## Calculated minimum direct gap, effective hole mass and effective electron mass of crystals that contain scandium

Here we look at 7 crystals that contain scandium. Their minimum direct gap, effective hole mass and effective electron mass, as listed below, are results of calculations with r2SCAN+rVV10, performed in VASP.

```
crystal	structure	minimum direct gap (eV)	hole mass (mₑ)	electron mass (mₑ)
ScInN2	R-3m	3.018	0.4	0.7
ScGeBi3Se7	P3m1	0.919	0.5	0.2
ScAlGaN3	P3m1	2.430	0.7	0.5
Sc2TeSe2	R3m	1.377	0.5	0.5
ScGeBi3Te7	P3m1	1.051	0.3	0.2
ScGeBi3S7	P3m1	1.159	1.5	0.3
ScGe2BiTe5	P3m1	0.716	0.2	0.3
```

When we compare minimum direct gap and effective electron mass, we find that the two tend to rise together: a larger minimum direct gap mostly goes with a larger effective electron mass. The trend does not hold for ScGeBi3Te7 and ScGe2BiTe5. Although the minimum direct gap of ScGeBi3Te7 is larger (1.051 eV compared with 0.716 eV), its effective electron mass of 0.2 mₑ is smaller than the 0.3 mₑ of ScGe2BiTe5. It is useful to divide the table into two groups. For the 4 crystals that contain germanium, the mean minimum direct gap is 0.961 eV. For the other crystals it is 2.275 eV. The series ScGeBi3S7 1.159 eV, ScGeBi3Se7 0.919 eV, ScGeBi3Te7 1.051 eV is instructive. Only one element changes, moving down a group of the periodic table, but the minimum direct gap does not change in one direction throughout.